## Calculated distance to the site's neighbours, maximum atomic spin moment, gap between filled and empty levels and substitution energy for iron-doped crystals

The table summarizes the distance to the site's neighbours, maximum atomic spin moment, gap between filled and empty levels and substitution energy computed for 7 iron-doped crystals, using the PBE method as implemented in VASP.

| crystal | crystal structure | defect | mean distance to neighbours (Å) | max. spin moment of an atom (μB) | gap between filled and empty levels (eV) | substitution energy (eV) |
|---|---|---|---|---|---|---|
| Al2GaN3 | R3 | Fe-doped, cell of 48 atoms | 1.97 | 3.74 | 1.24 | 1.99 |
| BaTiO3 | Amm2 | Fe-doped, cell of 30 atoms | 1.91 | 3.05 | 0.77 | 6.34 |
| GeSnSe4 | I-4 | Fe-doped, cell of 30 atoms | 2.33 | 2.85 | 0.24 | 1.30 |
| GaBP2 | P-4m2 | Fe-doped, cell of 32 atoms | 2.19 | 1.01 | 0.15 | 0.38 |
| Sn3Se4S2 | – | Fe-doped, sheet, cell of 27 atoms | 2.41 | 1.85 | 0.00 | 0.70 |
| MgO | rock salt | Fe-doped, cell of 54 atoms | 2.16 | 3.52 | 0.00 | 4.20 |
| Sn2SeS3 | Ima2 | Fe-doped, cell of 24 atoms | 2.35 | 1.71 | 0.00 | 0.68 |

A mean gap between filled and empty levels of 0.08 eV is found for the 3 crystals that contain selenium, and of 0.54 eV for the others. A broad inverse correlation between distance to the site's neighbours and gap between filled and empty levels is observed, with a larger distance to the site's neighbours mostly going together with a smaller gap between filled and empty levels. This tendency is not followed by Fe-doped GeSnSe4 and Fe-doped MgO. Although the distance to the site's neighbours of Fe-doped GeSnSe4 is larger (2.33 Å against 2.16 Å), its gap between filled and empty levels of 0.24 eV is larger than the 0.00 eV of Fe-doped MgO. The defects are treated as neutral, and their energies refer to atoms exchanged with the pure elements.